Results for crystals that contain magnesium: band gap and formation energy

The band gap and formation energy of 19 crystals that contain magnesium were computed at the PBEsol level with VASP. The table below collects the results.

| crystal | structure | band gap (eV) | formation energy (eV/atom) |
|---|---|---|---|
| CaMgGe2O6 | R-3 | 4.0 | -2.3209 |
| Mg4ZnSnO6 | P2/m | 0.9 | -2.1470 |
| MgSnO2 | P-4m2 | 0.0 | -1.7030 |
| MgHgAs2O7 | C2 | 1.6 | -1.3943 |
| Mg3CdS4 | P3m1 | 2.2 | -1.2160 |
| Mg4Hg2TeSe5 | P3m1 | 0.0 | -0.8326 |
| Mg6As2PBr3 | R32 | 0.6 | -0.7757 |
| Mg2TiB6 | Cmmm | 0.0 | -0.4222 |
| Mg4N | Pm-3m | 0.0 | -0.2415 |
| MgAu2P | Cmcm | 0.0 | -0.2331 |
| Mg2CoNi4RhC2 | I4/mmm | 0.0 | -0.1883 |
| Mg2FeNi4RhC2 | I4/mmm | 0.0 | -0.1775 |
| LiMgGa2Ge2 | P3m1 | 0.0 | -0.1668 |
| Mg2Co3Ni3C2 | P-4m2 | 0.0 | -0.1463 |
| LiMg14Ga | Amm2 | 0.0 | -0.0283 |
| Mg3Cu5 | Amm2 | 0.0 | -0.0247 |
| MgBC | P-6m2 | 0.0 | -0.0183 |
| Mg12Co5Ni | C222 | 0.0 | 0.0361 |
| MgSc2 | P6_3/mmc | 0.0 | 0.0531 |

Of all entries, the formation energy of MgSc2 was highest (0.0531 eV/atom), and that of CaMgGe2O6 was lowest (-2.3209 eV/atom). A larger band gap generally went together with a lower formation energy. One exception was Mg6As2PBr3: its band gap was larger than that of MgSnO2 (0.6 eV against 0.0 eV), yet its formation energy was higher (-0.7757 eV/atom against -1.7030 eV/atom).